The following table lists 11 crystals that contain sulfur together with their densities, values that were obtained from PBE calculations carried out in VASP. The mean atomic mass listed in the table is not a result of the calculations but follows directly from the chemical formula.

\begin{tabular}{lrrr}
\hline
crystal & structure & mean atomic mass (u) & density (g/cm³) \\
\hline
Hf3P2S3 & P-62m & 87 & 7.4 \\
Ti3S2 & R32 & 42 & 4.2 \\
Re2SbS2 & P2\_1/m & 112 & 9.8 \\
YSnSbS4 & I-4m2 & 65 & 4.3 \\
TiS & R-3m & 40 & 4.4 \\
Mg3Zn3Se5S & Cm & 58 & 3.9 \\
TaAu3Se3S & R3m & 130 & 7.6 \\
LiMo6S8 & R-3 & 56 & 5.1 \\
Nb4PC2S & P-6m2 & 57 & 6.9 \\
Ge4Se3S & Pmmm & 70 & 5.3 \\
Sc2GaInS6 & R3 & 47 & 3.7 \\
\hline
\end{tabular}

As a rough tendency, rather than a strict rule, the mean atomic mass is higher for those crystals whose density is higher. The comparison between TiS and Mg3Zn3Se5S does not fit this picture. The density of TiS is 4.4 g/cm³, higher than the 3.9 g/cm³ of Mg3Zn3Se5S, but the mean atomic mass of TiS is lower, at 40 u compared with 58 u. The atoms of Mg3Zn3Se5S are heavier than those of TiS, yet Mg3Zn3Se5S is the less dense of the two. The explanation lies in the volume per atom, which amounts to 24.59 Å³ in Mg3Zn3Se5S as against 15.24 Å³ in TiS. Of all the crystals listed, Re2SbS2 shows the highest density (9.8 g/cm³), while the lowest density belongs to Sc2GaInS6 (3.7 g/cm³).

Calculations like these leave open whether all of the crystals can be produced, and a number of them have so far existed only on paper.